Using GPAW 26.7.0 and PBE+D3(BJ), we determined the band gaps of 7 crystals of space group C2/m that contain oxygen. The table summarizes these results. Structural relaxation had been performed beforehand with PBE. Unlike the other columns, the mean atomic mass was derived from the formula rather than calculated.

| crystal | mean atomic mass (u) | band gap (eV) |
|---|---|---|
| Ga2O3 | 37.5 | 1.9 |
| Mg5ZnO6 | 23.6 | 3.4 |
| Si3GeO8 | 23.7 | 3.6 |
| MgGeO2 | 32.2 | 2.2 |
| Mg6ZnCdO8 | 28.2 | 2.6 |
| AlGaO3 | 28.9 | 3.0 |
| AlInO3 | 38.0 | 2.2 |

In general, a larger band gap went together with a lower mean atomic mass, although not in every case. The tendency did not hold for Si3GeO8 compared with Mg5ZnO6: with a larger band gap (3.6 eV against 3.4 eV), Si3GeO8 had a higher mean atomic mass, 23.7 u against 23.6 u. The calculations placed Si3GeO8 at the top of the range in band gap, with 3.6 eV, and Ga2O3 at the bottom, with 1.9 eV.